Using VASP, I obtained the defect formation energy, density of states near the Fermi level and maximum shift of a host atom of 11 tantalum vacancies at the r2SCAN level. These calculated values are listed in the table.

```json
[
  {"crystal": "TiTa3Nb2C3", "crystal structure": "Cm", "defect": "Ta vacancy (site 3 of 3), cell of 26 atoms", "defect formation energy (eV)": 5.08, "DOS within 0.4 eV of the Fermi level (states/eV per atom)": 0.50, "max. shift of a host atom (Å)": 0.11},
  {"crystal": "TaMoS4", "crystal structure": "–", "defect": "Ta vacancy, sheet, cell of 35 atoms", "defect formation energy (eV)": 7.58, "DOS within 0.4 eV of the Fermi level (states/eV per atom)": 0.52, "max. shift of a host atom (Å)": 0.09},
  {"crystal": "TaWMo", "crystal structure": "I4mm", "defect": "Ta vacancy, cell of 26 atoms", "defect formation energy (eV)": 5.22, "DOS within 0.4 eV of the Fermi level (states/eV per atom)": 0.61, "max. shift of a host atom (Å)": 0.04},
  {"crystal": "Ta2Nb2CN3", "crystal structure": "P3m1", "defect": "Ta vacancy (next to 3 C and 3 N), cell of 31 atoms", "defect formation energy (eV)": 3.96, "DOS within 0.4 eV of the Fermi level (states/eV per atom)": 0.27, "max. shift of a host atom (Å)": 0.14},
  {"crystal": "TaNbN2", "crystal structure": "Cm", "defect": "Ta vacancy (site 1 of 2), cell of 23 atoms", "defect formation energy (eV)": 3.44, "DOS within 0.4 eV of the Fermi level (states/eV per atom)": 0.19, "max. shift of a host atom (Å)": 0.17},
  {"crystal": "TaMoN2", "crystal structure": "P6_3/mmc", "defect": "Ta vacancy, cell of 31 atoms", "defect formation energy (eV)": 3.42, "DOS within 0.4 eV of the Fermi level (states/eV per atom)": 0.32, "max. shift of a host atom (Å)": 0.20},
  {"crystal": "Ta8C5", "crystal structure": "R-3m", "defect": "Ta vacancy (3-fold site), cell of 25 atoms", "defect formation energy (eV)": 3.00, "DOS within 0.4 eV of the Fermi level (states/eV per atom)": 0.40, "max. shift of a host atom (Å)": 0.09},
  {"crystal": "TaVC2", "crystal structure": "R-3m", "defect": "Ta vacancy, cell of 27 atoms", "defect formation energy (eV)": 4.05, "DOS within 0.4 eV of the Fermi level (states/eV per atom)": 0.36, "max. shift of a host atom (Å)": 0.16},
  {"crystal": "Ta2VC3", "crystal structure": "I4/mmm", "defect": "Ta vacancy, cell of 29 atoms", "defect formation energy (eV)": 4.52, "DOS within 0.4 eV of the Fermi level (states/eV per atom)": 0.36, "max. shift of a host atom (Å)": 0.17},
  {"crystal": "TaWO4", "crystal structure": "P-42_1m", "defect": "Ta vacancy, cell of 23 atoms", "defect formation energy (eV)": 3.41, "DOS within 0.4 eV of the Fermi level (states/eV per atom)": 0.34, "max. shift of a host atom (Å)": 0.39},
  {"crystal": "TaNbC2", "crystal structure": "R-3m", "defect": "Ta vacancy, cell of 27 atoms", "defect formation energy (eV)": 3.90, "DOS within 0.4 eV of the Fermi level (states/eV per atom)": 0.27, "max. shift of a host atom (Å)": 0.13}
]
```

The calculated maximum shift of a host atom is smallest for the Ta vacancy in TaWMo, with 0.04 Å, and largest for the Ta vacancy in TaWO4, with 0.39 Å. The maximum shift of a host atom and the density of states near the Fermi level broadly run against each other in this table. A larger maximum shift of a host atom usually comes with a lower density of states near the Fermi level. This does not hold for the Ta vacancy in Ta2VC3 and the Ta vacancy in TaNbC2. Although the Ta vacancy in Ta2VC3 has the larger maximum shift of a host atom (0.17 Å against 0.13 Å), its density of states near the Fermi level (0.36 states/eV per atom) is higher than that of the Ta vacancy in TaNbC2 (0.27 states/eV per atom). All defects are neutral, and their energies refer to atoms exchanged with the pure elements.